### Density, mean nearest-neighbour distance and maximum zone-centre phonon frequency without LO shift of crystals that contain antimony

The density, mean nearest-neighbour distance and maximum zone-centre phonon frequency without LO shift shown here for 8 crystals that contain antimony were not measured but calculated, with PET-MAD-S 1.6+D3(BJ) as implemented in UPET.

```
crystal      structure  density (g/cm³)  mean nearest-neighbour distance (Å)  max. phonon at Γ, no LO shift (cm⁻¹)
Bi4Sb2Te9         C2/m            7.179                               3.0485                                162.15
BiSb3Te3Se3         Cm            6.537                               2.8594                                193.22
Bi3SbTe3S3          Pm            6.862                               2.8846                                233.10
Mg3Sb2           P-3m1            4.121                               2.8615                                256.00
In3SbAsP            Cm            5.461                               2.6069                                310.46
In4SbP3           Amm2            5.096                               2.5772                                312.98
Ga4SbAsP2          I-4            4.975                               2.4030                                359.06
Al3SbAsP            Cm            3.603                               2.4334                                414.25
```

Among these crystals, Bi4Sb2Te9 had the lowest maximum zone-centre phonon frequency without LO shift (162.15 cm⁻¹) and Al3SbAsP the highest (414.25 cm⁻¹). In most cases, a higher maximum zone-centre phonon frequency without LO shift was accompanied by a smaller mean nearest-neighbour distance. An exception to this tendency was Bi3SbTe3S3: its maximum zone-centre phonon frequency without LO shift was higher than that of BiSb3Te3Se3 (233.10 cm⁻¹ against 193.22 cm⁻¹), yet its mean nearest-neighbour distance was larger (2.8846 Å against 2.8594 Å).

Calculations of this kind did not establish whether all of these crystals could be made, and some of them existed only on paper.